Here are band gaps for 8 crystals of space group F-43m that contain tin. The calculations used PBE and were carried out in VASP 6.6.1. The structures used here come from an earlier relaxation with PBEsol. The column of mean atomic mass comes from the chemical formula alone.

| crystal | band gap (eV) | mean atomic mass (u) |
|---|---|---|
| Mg4SiSnO8 | 3.212 | 26.6 |
| BaSrTiSnO6 | 3.130 | 48.8 |
| Cd4SiSnO8 | 0.665 | 51.7 |
| CsRbSnCl6 | 2.581 | 61.1 |
| BaSrHfSnO6 | 4.122 | 61.8 |
| MnNiRhSn | 0.000 | 83.8 |
| NiCuAgSn | 0.000 | 87.2 |
| Na2HgSn | 0.000 | 91.3 |

For the 4 crystals that contain oxygen, the band gap averages 2.782 eV. For all others it averages 0.645 eV. Crystals with a higher mean atomic mass mostly have a smaller band gap. Compare BaSrHfSnO6 with BaSrTiSnO6. The mean atomic mass of BaSrHfSnO6, 61.8 u, is higher than the 48.8 u of BaSrTiSnO6. The band gap of BaSrHfSnO6, 4.122 eV, is larger than the 3.130 eV of BaSrTiSnO6. This goes against the tendency.

Band gaps calculated with PBE are usually smaller than measured ones. Whether all of these crystals can be made is not shown by these calculations. Some have never been made.